Crystals of space group P4mm: density of states near the Fermi level, degree of spin polarisation near the Fermi level and net spin moment per atom

For 19 crystals of space group P4mm, the table gives the density of states near the Fermi level, degree of spin polarisation near the Fermi level and net spin moment per atom as calculated with PBE in FLEUR. The calculations start from crystal structures that PBEsol has already relaxed. Unlike the other columns, the mean atomic mass is not a calculated result but follows from the formula.

| crystal | DOS within 0.2 eV of the Fermi level (states/eV per atom) | degree of spin polarisation (%) | net moment per atom (μB) | mean atomic mass (u) |
|---|---|---|---|---|
| FeCo3Ni3Pt | 0.99 | 61 | 1.258 | 75.48 |
| Co3Ni3Ru2 | 1.54 | 6 | 0.689 | 69.38 |
| Fe3Ni3Pt2 | 0.85 | 44 | 1.371 | 91.72 |
| MnFeNi3Pd3 | 0.68 | 38 | 1.192 | 75.77 |
| Mn3Ir3Sn2 | 0.88 | 12 | 1.048 | 122.36 |
| Fe3CoNiPd | 0.97 | 67 | 1.807 | 65.26 |
| CoNiCu2 | 0.70 | 54 | 0.522 | 61.18 |
| AlCoCu2 | 0.52 | 10 | 0.037 | 53.25 |
| MnFeCo3Ni3 | 1.17 | 3 | 1.359 | 57.96 |
| Mn3Se2 | 0.74 | 27 | 1.175 | 64.55 |
| Mn3Co3Sn2 | 1.09 | 29 | 1.337 | 72.38 |
| Co3Ni3Cu2 | 1.12 | 69 | 0.820 | 60.00 |
| MnAlCoNi | 0.48 | 32 | 1.140 | 49.89 |
| NiIrRuGe | 0.96 | 17 | 0.376 | 106.15 |
| Fe3NiPt | 0.82 | 41 | 1.803 | 84.26 |
| Mn3GaCo3Ge | 0.82 | 7 | 1.201 | 60.50 |
| Co2Ni2PdPt3 | 1.24 | 62 | 0.816 | 115.86 |
| Mn2Cu2BiAs | 0.57 | 36 | 1.307 | 86.81 |
| ZnCo3PdPt3 | 0.97 | 63 | 0.841 | 116.73 |

We see no clear link between the density of states near the Fermi level and the mean atomic mass here. A similar density of states near the Fermi level does not guarantee a similar mean atomic mass: Fe3CoNiPd and NiIrRuGe give 0.97 states/eV per atom and 0.96 states/eV per atom, but 65.26 u and 106.15 u.